# Crystals with the Heusler structure that contain silver: Fermi velocity and density of states near the Fermi level

Below are 14 crystals with the Heusler structure that contain silver. Their Fermi velocity and density of states near the Fermi level were calculated with PBEsol. The program was FLEUR. Structure relaxation was done separately, with PBE. Note the difference between the columns. The mean atomic mass follows from the formula, not from the calculations.

```
crystal  mean Fermi velocity (×10⁵ m/s)  DOS within 0.2 eV of the Fermi level (states/eV per atom)  mean atomic mass (u)
LiAg2Ge                            9.82                                                      0.254                 73.83
LaInAg2                            6.22                                                      0.409                117.37
MgCdAg2                           13.53                                                      0.273                 88.11
Sc2AgAu                            4.07                                                      0.816                 98.69
InAg2Au                           12.76                                                      0.282                131.88
LuInAg2                            7.72                                                      0.360                126.38
AgAuHg2                           10.95                                                      0.326                176.50
Ga2AgAu                           11.55                                                      0.359                111.07
LiInAg2                           12.19                                                      0.288                 84.38
Ni2AgSn                            5.96                                                      0.591                 85.99
MgAlAg2                           12.94                                                      0.216                 66.76
AgAuPb2                            8.61                                                      0.410                179.81
MgInAg2                           13.69                                                      0.217                 88.72
Zn2AgAu                           14.03                                                      0.246                108.90
```

Crystals with a higher density of states near the Fermi level mostly have a lower Fermi velocity. Compare LiInAg2 with LiAg2Ge. LiInAg2 has a density of states near the Fermi level of 0.288 states/eV per atom, LiAg2Ge one of 0.254 states/eV per atom. Still, LiInAg2 has a higher Fermi velocity, with 12.19 ×10⁵ m/s against 9.82 ×10⁵ m/s. The density of states near the Fermi level ranges from 0.216 states/eV per atom for MgAlAg2 to 0.816 states/eV per atom for Sc2AgAu. Take the 3 crystals that contain magnesium. Their densities of states near the Fermi level average 0.235 states/eV per atom. The remaining crystals average 0.395 states/eV per atom.